**Results: volume per atom and density of states near the Fermi level of crystals that contain cobalt**

This page collects the volume per atom and density of states near the Fermi level of 18 crystals that contain cobalt, as calculated with PBE in SIESTA.

```
crystal	volume per atom (Å³)	DOS within 0.2 eV of the Fermi level (states/eV per atom)
Nb2AlCoS2 (Pm)	15.448	0.39
CoNi3SiGe3 (Pm)	13.281	0.33
Al4CoNi3 (Pm)	12.327	0.44
KCoF3 (cubic perovskite)	13.688	0.98
CoIrSi2 (Pmn2_1)	13.142	0.45
CoAgGe2 (Pmn2_1)	17.090	0.56
CoCuSi2 (Pmn2_1)	12.649	0.40
CoNiSiGe (Pmc2_1)	12.759	0.37
CoPd2Rh (C2/m)	14.147	1.26
AlCoAg (R3m)	14.655	0.73
Co2PdPtGe4 (Pm)	15.208	0.41
CoCu3 (P-6m2)	11.653	0.64
CoNi2RuSi4 (Pm)	12.592	0.40
CaFeCoAs2 (I-4m2)	17.016	0.56
CdCoO2 (P-4m2)	13.935	0.47
CoPtSi4 (R-3m)	14.660	0.20
TaCo3CuW (R3m)	12.593	1.41
Co2NiSi6 (I4/mmm)	13.073	0.26
```

There is no clear trend linking the volume per atom to the density of states near the Fermi level in this set. The volume per atom of CoNi2RuSi4 and of TaCo3CuW is nearly identical, at 12.592 Å³ and 12.593 Å³, yet the density of states near the Fermi level is 0.40 states/eV per atom for CoNi2RuSi4 and 1.41 states/eV per atom for TaCo3CuW. Of the crystals in the table, 7 contain silicon. Their mean density of states near the Fermi level is 0.34 states/eV per atom, while that of the others is 0.71 states/eV per atom. The density of states near the Fermi level ranges from 0.20 states/eV per atom for CoPtSi4 up to 1.41 states/eV per atom for TaCo3CuW.